# Computed minimum optical phonon frequency, density, lattice parameter a and density of states near the Fermi level for a set of crystals of space group P-6m2

Calculations with optB88-vdW in SIESTA supply the minimum optical phonon frequency, density, lattice parameter a and density of states near the Fermi level of the 6 crystals of space group P-6m2 shown below.

| crystal | min. optical phonon at Γ (cm⁻¹) | density (g/cm³) | a (Å) | DOS within 0.2 eV of the Fermi level (states/eV per atom) |
|---|---|---|---|---|
| TaNbP2 | 178.68 | 8.609 | 3.3417 | 0.220 |
| TaNbN2 | 175.92 | 11.386 | 2.9613 | 0.074 |
| TaWN2 | 119.54 | 15.227 | 2.9201 | 0.435 |
| TaNbC2 | 110.88 | 10.559 | 3.0634 | 0.845 |
| TaMoS4 | 26.82 | 5.873 | 3.2766 | 0.409 |
| TaCrS4 | 24.61 | 5.497 | 3.2239 | 0.447 |

Crystals with a higher density of states near the Fermi level tend, on the whole, to have a lower minimum optical phonon frequency. An exception is found in TaNbP2 and TaNbN2. The density of states near the Fermi level of TaNbP2 is higher (0.220 states/eV per atom against 0.074 states/eV per atom), but its minimum optical phonon frequency, at 178.68 cm⁻¹, is higher than that of TaNbN2, at 175.92 cm⁻¹.